PBE+D3(BJ) calculations in VASP gave the minimum direct gaps listed here for 12 crystals of space group Imm2. Unlike the other columns, the mean atomic mass is taken from the formula.

```
crystal	mean atomic mass (u)	minimum direct gap (eV)
GaB3P2N2	24.01	1.7
Zn2CdSnO4	53.23	1.1
WMoTe2Se2	115.49	0.9
W2TeSe3	122.03	1.0
Sc2CO5	22.74	2.2
Na2Bi2SO3	68.00	1.6
Cd3Pb5O8	93.83	1.4
W3MoS8	75.33	1.5
Li3AgAuCl5	50.29	1.8
Li3AgAuBr5	72.52	1.6
Mo2TeSe3	92.74	0.9
AgNO2	38.47	1.8
```

Averaged over the 3 crystals that contain selenium, the minimum direct gap is 0.9 eV. For the others it is 1.6 eV. On the whole, the mean atomic mass is lower where the minimum direct gap is larger. Not all crystals follow this. W3MoS8 has a larger minimum direct gap than Zn2CdSnO4 (1.5 eV against 1.1 eV) but a higher mean atomic mass (75.33 u against 53.23 u).